In the table, 14 crystals of space group P6_3mc are listed together with their elastic constant C44, elastic constant C13, minimum optical phonon frequency and elastic constant C12, obtained from PBEsol calculations performed in the unnamed plane-wave code.

```
crystal    C44 (GPa)  C13 (GPa)  min. optical phonon at Γ (cm⁻¹)  C12 (GPa)
AlGaInSb3       20.0         24                            23.84      34.96
NaCdP            6.9          6                            32.11      41.77
CaInAsO         27.1         37                            48.18      45.57
GeSn2C          30.2         47                            35.12      51.21
AlGaInP3        33.0         39                            37.97      53.11
LaAuPb          45.0         42                            56.03      72.05
LaAuSi          44.6         71                            50.62      75.83
ZrAlWC         137.7        119                            65.19      85.53
TiAlWC         149.9        115                            70.73      90.27
TaAlMoC        157.6        149                            69.65      91.37
ScAlAu          52.5         67                            42.33      93.39
Zn2CdO3         21.3        101                            28.12     100.10
ZrNiGe         105.8         97                           138.36     117.33
HfNiGe         107.0         96                           112.94     124.79
```

The minimum optical phonon frequencies range from 23.84 cm⁻¹ for AlGaInSb3 to 138.36 cm⁻¹ for ZrNiGe. The minimum optical phonon frequencies roughly follow the elastic constants C44, with the higher minimum optical phonon frequencies found mostly among the crystals of higher elastic constant C44. A counterexample is TaAlMoC, whose elastic constant C44 (157.6 GPa) is higher than that of ZrNiGe (105.8 GPa) but whose minimum optical phonon frequency (69.65 cm⁻¹) is lower than the value for ZrNiGe (138.36 cm⁻¹).